**Table of change in volume per atom and distance to the site's neighbours for point defects in crystals that contain cadmium**

The table below lists the change in volume per atom and distance to the site's neighbours of 15 point defects in crystals that contain cadmium, calculated with PET-OMat-S+D3(BJ) in UPET 0.3.1.

| crystal | crystal structure | defect | change in volume (%) | mean distance to neighbours (Å) |
|---|---|---|---|---|
| BeCdTeSe | P3m1 | 25% Sb | 2.2 | 2.36 |
| ZnCd2SeS2 | P3m1 | 25% As | 1.7 | 2.58 |
| Mg2ZnCdO4 | P4mm | Al-doped, cell of 32 atoms | 1.2 | 1.90 |
| ZnCdSi2P4 | I-4 | Hg-doped, cell of 40 atoms | 1.1 | 2.54 |
| Al2CdTe4 | I-4 | Sn-doped, cell of 35 atoms | 1.0 | 2.84 |
| Zn3CdS4 | P3m1 | P-doped, cell of 32 atoms | 0.2 | 2.40 |
| CdCuAgSiTe4 | I-4 | V-doped, cell of 40 atoms | 0.0 | 2.55 |
| Zn2Cd3Hg2Te7 | R3m | 14.3% Sb | -0.7 | 2.81 |
| Cd2Hg3Te5 | R3m | 16.7% Al | -0.9 | 2.73 |
| Zn5CdTeSe5 | Cm | 10% Cu | -1.0 | 2.41 |
| ZnCdTe2 | P3m1 | 5.56% As | -1.3 | 2.47 |
| CdHgI4 | P-4m2 | Te-doped, cell of 24 atoms | -1.6 | 2.77 |
| CdHg4Te5 | I-4m2 | Cu-doped, cell of 30 atoms | -2.6 | 2.56 |
| CdS | P6_3mc | 4.17% B | -2.8 | 1.98 |
| MgZn3CdSe5 | R3m | 6.67% N | -3.8 | 1.99 |

The change in volume per atom ranges from -3.8 % for MgZn3CdSe5 with 6.67% N to 2.2 % for BeCdTeSe with 25% Sb. No clear trend connects the distance to the site's neighbours with the change in volume per atom for these crystals.